## Computed transverse speed of sound, elastic constant C12, maximum zone-centre phonon frequency without LO shift and elastic constant C11 of crystals of three elements

For 9 crystals of three elements I computed transverse speed of sound, elastic constant C12, maximum zone-centre phonon frequency without LO shift and elastic constant C11 at the PBEsol level in VASP. The table gives the values.

| crystal | transverse speed of sound (km/s) | C12 (GPa) | max. phonon at Γ, no LO shift (cm⁻¹) | C11 (GPa) |
|---|---|---|---|---|
| InNi3Bi (P-6m2) | 2.060 | 133.43 | 253 | 191 |
| SrWO3 (cubic perovskite) | 3.077 | 106.16 | 676 | 423 |
| NaCdO2 (P4/mmm) | 2.727 | 103.89 | 449 | 149 |
| SrCo2Si2 (I4/mmm) | 3.544 | 69.22 | 400 | 211 |
| Cu3SbTe4 (I-42m) | 1.703 | 49.93 | 186 | 75 |
| AgSbTe2 (R-3m) | 1.703 | 41.65 | 145 | 91 |
| Sn3SeS2 (P-3m1) | 2.420 | 31.14 | 224 | 102 |
| BaPbO2 (R-3m) | 1.543 | 22.92 | 497 | 53 |
| Na2PdC2 (P-3m1) | 2.571 | 21.16 | 1845 | 47 |

On the whole, a higher transverse speed of sound goes with a higher elastic constant C11 in this table. An exception is Na2PdC2: its transverse speed of sound (2.571 km/s) is higher than that of AgSbTe2 (1.703 km/s), yet its elastic constant C11 (47 GPa) is lower than that of AgSbTe2 (91 GPa). The largest value of transverse speed of sound in this set, 3.544 km/s, is that of SrCo2Si2. The smallest, 1.543 km/s, is that of BaPbO2.